# Density, mean nearest-neighbour distance and formation energy calculated for crystals of space group Cmmm

In this example, 12 crystals of space group Cmmm are compared. Their density, mean nearest-neighbour distance and formation energy were calculated with LDA, using SIESTA. It should be kept in mind that the mean atomic mass follows from the formula and is not a result of the calculations. LDA usually gives volumes slightly smaller than measured, and therefore densities that are slightly too high.

| crystal | density (g/cm³) | mean atomic mass (u) | mean nearest-neighbour distance (Å) | formation energy (eV/atom) |
|---|---|---|---|---|
| AuPt3 | 21.3 | 196 | 2.7712 | 0.0531 |
| AuPd3 | 14.5 | 129 | 2.7505 | -0.0154 |
| TiAl2W | 7.9 | 71 | 2.7086 | -0.2199 |
| CoNiPt2 | 16.9 | 127 | 2.5804 | -0.0481 |
| Sc4AlInN6 | 5.2 | 34 | 2.1488 | -1.9614 |
| HfW3S4O4 | 8.9 | 77 | 2.1265 | -1.7356 |
| Ti4CN3 | 5.5 | 31 | 2.0954 | -2.0879 |
| ZrTi2Pb3O9 | 8.4 | 64 | 2.0848 | -2.7547 |
| MgZn4CdO6 | 6.9 | 41 | 2.0753 | -1.9524 |
| TaNbO4 | 8.2 | 56 | 1.9982 | -3.1097 |
| Ru3O8 | 6.1 | 39 | 1.8724 | -1.2091 |
| VBO4 | 4.4 | 21 | 1.7263 | -2.2499 |

For AuPt3, the mean nearest-neighbour distance is largest in the table, at 2.7712 Å. For VBO4, it is smallest, at 1.7263 Å. When the crystals are compared in pairs, the one with the larger mean nearest-neighbour distance usually also has the higher mean atomic mass. Not all crystals follow the trend, as Sc4AlInN6 and ZrTi2Pb3O9 show. The mean nearest-neighbour distance is larger for Sc4AlInN6 (2.1488 Å versus 2.0848 Å), but the mean atomic mass of Sc4AlInN6, 34 u, is lower than that of ZrTi2Pb3O9, 64 u.